## Elastic constant C13, band gap and maximum atomic spin moment of crystals of space group R-3

The table lists elastic constant C13, band gap and maximum atomic spin moment for 8 crystals of space group R-3, calculated with r2SCAN in the unnamed plane-wave code.

```
crystal    C13 (GPa)  band gap (eV)  max. spin moment of an atom (μB)
CoPtBr6           29            1.0                               2.5
MnCoF6            32            0.8                               2.7
CoPtCl6           33            1.3                               2.6
CoPtF6            40            1.4                               2.7
Ba2SrRuO6         87            0.0                               1.2
La2MnCdO6         97            2.5                               2.6
HfNiO3           112            2.8                               1.7
TiNiO3           126            2.2                               1.6
```

- Of the crystals listed, TiNiO3 has the highest elastic constant C13 and CoPtBr6 the lowest.
- Elastic constant C13 and band gap tend to rise together: where elastic constant C13 is higher, band gap is mostly larger.
- Ba2SrRuO6 and CoPtBr6 depart from this. The elastic constant C13 of Ba2SrRuO6 is higher (87 GPa against 29 GPa), but its band gap is smaller (0.0 eV against 1.0 eV).
- Of the crystals listed, 4 contain oxygen. Their mean elastic constant C13 is 106 GPa, against 34 GPa for the others.
- Elastic constant C13 decreases at every step down the group in the series CoPtF6 40 GPa, CoPtCl6 33 GPa, CoPtBr6 29 GPa.